Point defects in crystals that contain arsenic: defect formation energy and outward shift of the neighbours

For 18 point defects in crystals that contain arsenic, the defect formation energy and outward shift of the neighbours were calculated with PBEsol in GPAW 26.7.0 and are given below.

```
crystal,crystal structure,defect,defect formation energy (eV),mean outward shift of neighbours (Å)
Al5As4P,I-4,"Al vacancy (next to 4 As), cell of 29 atoms",4.221,-0.244
Ca3Ag3AsP2,P-62m,"Ca vacancy, cell of 26 atoms",3.740,-0.042
BAs,zinc blende,"B-on-As antisite, cell of 32 atoms",2.520,-0.251
AlInAs2,P-4m2,"As vacancy, cell of 31 atoms",3.126,-0.213
Ca3AsCl3,Pm-3m,"Cl vacancy, cell of 27 atoms",4.544,0.021
Al2AsP,R3m,"P-on-Al antisite (next to 1 As and 3 P), cell of 28 atoms",2.788,0.041
AlGaInAs3,P3m1,"Ga-on-Al antisite, cell of 24 atoms",0.262,0.007
Al2In2SbAs3,R3m,"Al-on-Sb antisite, cell of 32 atoms",0.987,-0.106
AlAs,Pa-3,"Al vacancy, cell of 31 atoms",2.695,-0.060
Nb2AsP,Cm,"Nb vacancy (site 4 of 4), cell of 23 atoms",4.178,-0.054
AlGa5As6,P3m1,"As vacancy (site 3 of 6), cell of 47 atoms",2.866,-0.219
AlIn5As6,P3m1,"Al-on-As antisite (site 4 of 6), cell of 36 atoms",2.251,0.017
AlGaSbAs,R3m,"Al vacancy, cell of 27 atoms",2.183,-0.398
Sr2AsH,P4/mmm,"Sr vacancy, cell of 31 atoms",2.723,0.168
NaMnAs,P4/nmm,"Na vacancy, cell of 23 atoms",1.103,-0.035
GaInAs2,Cm,"In-on-Ga antisite (site 1 of 3), cell of 24 atoms",0.296,0.111
Al4AsP3,P-43m,"Al-on-P antisite, cell of 32 atoms",4.212,0.158
GaAlAs2,R3m,"As vacancy (next to 1 Al and 3 Ga), cell of 27 atoms",3.446,-0.282
```

- Outward shift of the neighbours and defect formation energy show no consistent trend with respect to each other here.
- Crystals that contain indium, 5 in total, average 1.384 eV in defect formation energy. The remaining crystals average 3.171 eV.
- The Cl vacancy in Ca3AsCl3 marks the upper end of the defect formation energy range with 4.544 eV, and the Ga-on-Al antisite in AlGaInAs3 the lower end with 0.262 eV.

Charge state: neutral. Reservoir for exchanged atoms: the pure elements.